Here are 11 films with (110) faces with their ionisation energy, minimum direct gap and electron affinity. These values come from HSEsol calculations run in VASP 6.6.1. The crystal structures were relaxed beforehand with PBE, not with the method used for these values.

| crystal | crystal structure | film | ionisation energy (eV) | minimum direct gap (eV) | electron affinity (eV) |
|---|---|---|---|---|---|
| InSb(110) | zinc blende | 11.7 Å | 5.0 | 1.0 | 4.0 |
| InAs(110) | zinc blende | 6.6 Å | 5.4 | 1.4 | 4.3 |
| BSb(110) | zinc blende | 3.7 Å | 5.4 | 2.3 | 3.9 |
| InP(110) | zinc blende | 10.5 Å | 5.6 | 1.7 | 3.9 |
| SnS(110) | Pnma | 5.7 Å | 5.8 | 1.6 | 4.3 |
| GaCuSe2(110) | I-42d | 12.0 Å | 5.9 | 1.8 | 4.2 |
| InN(110) | zinc blende | 8.9 Å | 6.0 | 1.1 | 4.9 |
| AlP(110) | zinc blende | 7.8 Å | 6.3 | 2.5 | 4.2 |
| CdSe(110) | zinc blende | 6.6 Å | 6.3 | 2.3 | 4.0 |
| GeSe2(110) | I-42d | 12.9 Å | 6.9 | 2.3 | 4.5 |
| SnO2(110) | – | 7 Å, Sn at the surface | 8.0 | 3.0 | 5.1 |

In this set, SnO2(110) has the highest ionisation energy, 8.0 eV, and InSb(110) the lowest, 5.0 eV. Ionisation energy and minimum direct gap broadly move in the same direction in this set: a higher ionisation energy tends to come with a larger minimum direct gap.

InN(110) and BSb(110) go against the trend. The ionisation energy is higher for InN(110) (6.0 eV versus 5.4 eV), but the minimum direct gap of InN(110) (1.1 eV) is smaller than that of BSb(110) (2.3 eV). The 4 crystals that contain indium have a mean ionisation energy of 5.5 eV, and the rest have a mean of 6.4 eV.